The table lists band gap, electron affinity and ionisation energy for 8 single layers. All values were calculated with PBEsol+D3 in GPAW 26.7.0. The crystal structures were relaxed beforehand with PBE+D3(BJ), a different method.

```
crystal   band gap (eV)  electron affinity (eV)  ionisation energy (eV)
Bi3SbTe6          0.943                     4.1                     5.1
InTe              1.556                     3.7                     5.3
GeS2              1.392                     4.2                     5.6
LiAuI4            0.770                     5.2                     6.0
SiS2              3.171                     3.3                     6.5
SnS2              1.529                     5.2                     6.7
CdCl2             4.007                     4.0                     8.0
MgZnCl4           4.708                     3.3                     8.1
```

The band gap is largest for MgZnCl4 (4.708 eV) and smallest for LiAuI4 (0.770 eV). Sorted by electron affinity, the crystals show a mostly falling band gap. A crystal with a larger electron affinity usually has a smaller band gap. Compare SnS2 and Bi3SbTe6. For SnS2, the electron affinity is 5.2 eV, for Bi3SbTe6 it is 4.1 eV. So the electron affinity of SnS2 is larger. But the band gap of SnS2, 1.529 eV, is larger than that of Bi3SbTe6, 0.943 eV.